Effective hole mass and formation energy across crystals of space group Cm that contain oxygen

The table below lists 9 crystals of space group Cm that contain oxygen with their effective hole mass and formation energy, all calculated with PBEsol in GPAW 26.7.0.

| crystal | hole mass (mₑ) | formation energy (eV/atom) |
|---|---|---|
| Ti3GeO8 | 2.1 | −2.748 |
| Mg3Zn3Cd2O8 | 0.8 | −1.768 |
| LaScTaNbO8 | 3.9 | −3.143 |
| MgZn6CdO8 | 0.5 | −1.543 |
| HfTi2Pb3O9 | 0.5 | −2.422 |
| MgTiO3 | 1.8 | −2.908 |
| YAs3O8 | 2.0 | −1.601 |
| Ba3Al2SnO8 | 1.9 | −2.550 |
| HfTi3O8 | 3.1 | −3.184 |

Crystals with a larger effective hole mass mostly have a lower formation energy, although this is a tendency rather than a strict rule. Compare YAs3O8 with HfTi2Pb3O9. Although the effective hole mass of YAs3O8 (2.0 mₑ) is larger than that of HfTi2Pb3O9 (0.5 mₑ), the formation energy of YAs3O8 (−1.601 eV/atom) is higher than that of HfTi2Pb3O9 (−2.422 eV/atom). If we separate out the 3 crystals that contain magnesium, their effective hole mass averages 1.0 mₑ. For the rest, the average is 2.2 mₑ.